**Computed Debye temperature and formation energy for crystals of space group Pmc2_1 that contain germanium**

For 7 crystals of space group Pmc2_1 that contain germanium, the Debye temperature and formation energy were calculated with PET-OMAD-S using UPET, and the results are collected in the table below.

| crystal | elastic Debye temperature (K) | formation energy (eV/atom) |
|---|---|---|
| SiGeSn2N4 | 500.4 | -0.313 |
| Zr2WMoSi4Ge4 | 452.5 | -0.345 |
| PdRuGe2 | 377.1 | -0.422 |
| PdPtGe2 | 277.3 | -0.516 |
| Pd2SiGe | 335.1 | -0.558 |
| PdPtSiGe | 298.4 | -0.593 |
| Pt4Si3Ge | 293.6 | -0.676 |

A tendency can be observed for the Debye temperature to be higher in crystals whose formation energy is higher, though not without exceptions. PdPtGe2 departs from this tendency: its formation energy is higher than that of PdPtSiGe (-0.516 eV/atom against -0.593 eV/atom), yet its Debye temperature is lower (277.3 K against 298.4 K). Averaged over the 3 crystals that contain platinum, the Debye temperature is 289.8 K. For the others, the mean is 416.3 K.